Maximum shift of a host atom, defect formation energy and maximum atomic spin moment in vanadium vacancies in crystals that contain oxygen

Using PBEsol as implemented in the unnamed plane-wave code, the maximum shift of a host atom, defect formation energy and maximum atomic spin moment were computed for 10 vanadium vacancies in crystals that contain oxygen. The table summarizes these values.

```
crystal  crystal structure                                             defect  max. shift of a host atom (Å)  defect formation energy (eV)  max. spin moment of an atom (μB)
VClO                     –                 V vacancy, sheet, cell of 23 atoms                           0.22                         1.658                               1.2
Na3VO4               I-42m                        V vacancy, cell of 31 atoms                           1.40                        12.953                               0.2
V6O7F5                Amm2  V vacancy (next to 1 F and 5 O), cell of 35 atoms                           0.29                         2.834                               1.5
TiVO4                   Pc                        V vacancy, cell of 35 atoms                           0.35                         5.007                               0.3
NbVO5                   Cc                        V vacancy, cell of 27 atoms                           0.90                        15.401                               1.2
Sr2VO4              I4/mmm                        V vacancy, cell of 34 atoms                           0.33                         5.055                               0.0
VO2               P4_2/mnm                        V vacancy, cell of 23 atoms                           0.30                         4.673                               0.6
V2O3                  R-3c                        V vacancy, cell of 39 atoms                           0.13                        -3.688                               1.1
VCrO3                  R3c                        V vacancy, cell of 39 atoms                           0.16                         3.267                               2.1
NbVO4                 Imm2                        V vacancy, cell of 23 atoms                           0.35                         2.702                               0.8
```

In general, the maximum shift of a host atom is larger where the defect formation energy is higher, with some exceptions. Not every pair follows this rule. With 4.673 eV against 2.702 eV, the V vacancy in VO2 has a higher defect formation energy than the V vacancy in NbVO4, but its maximum shift of a host atom is smaller: 0.30 Å compared with 0.35 Å. Of all the entries, the V vacancy in V2O3 shows the smallest maximum shift of a host atom and the V vacancy in Na3VO4 the largest, with values of 0.13 Å and 1.40 Å respectively.

The defect energies are for neutral defects, with atoms exchanged with the pure elements.